**Calculated density of states near the Fermi level and surface energy for films with (110) faces**

For 11 films with (110) faces, the density of states near the Fermi level and surface energy given below were calculated with r2SCAN using GPAW 26.7.0.

| crystal | crystal structure | film | DOS within 0.2 eV of the Fermi level (states/eV per atom) | surface energy (J/m²) |
|---|---|---|---|---|
| Ti2AlCu(110) | Pmmm | 9.2 Å | 1.02 | 1.887 |
| YAg(110) | CsCl type | 10.1 Å | 0.82 | 1.079 |
| NiH(110) | rock salt | 6.5 Å | 0.61 | 1.794 |
| Al2RhIr(110) | P4/mmm | 4.2 Å | 0.59 | 2.223 |
| Al3NiPtRh(110) | P4mm | 8.3 Å | 0.46 | 1.550 |
| NbWGe4(110) | C2/m | 12.4 Å | 0.44 | 1.669 |
| Mo6C5(110) | C2/m | 8.8 Å | 0.42 | 1.818 |
| AuSn(110) | CsCl type | 12.3 Å | 0.39 | 0.385 |
| KHg2(110) | Imma | 8.6 Å | 0.38 | 0.298 |
| PdSn4(110) | Ccce | 5.6 Å | 0.36 | 0.490 |
| LiCdPtSn(110) | F-43m | 9.2 Å | 0.31 | 0.710 |

Of all entries, Ti2AlCu(110) has the highest density of states near the Fermi level (1.02 states/eV per atom) and LiCdPtSn(110) has the lowest (0.31 states/eV per atom). Crystals with a higher density of states near the Fermi level mostly have a higher surface energy as well. YAg(110) and Mo6C5(110) go against this tendency: YAg(110) has the higher density of states near the Fermi level (0.82 states/eV per atom against 0.42 states/eV per atom), yet its surface energy, 1.079 J/m², is lower than that of Mo6C5(110), 1.818 J/m². Averaged over the 3 crystals that contain tin, the density of states near the Fermi level is 0.35 states/eV per atom. For the remaining crystals the mean is 0.59 states/eV per atom.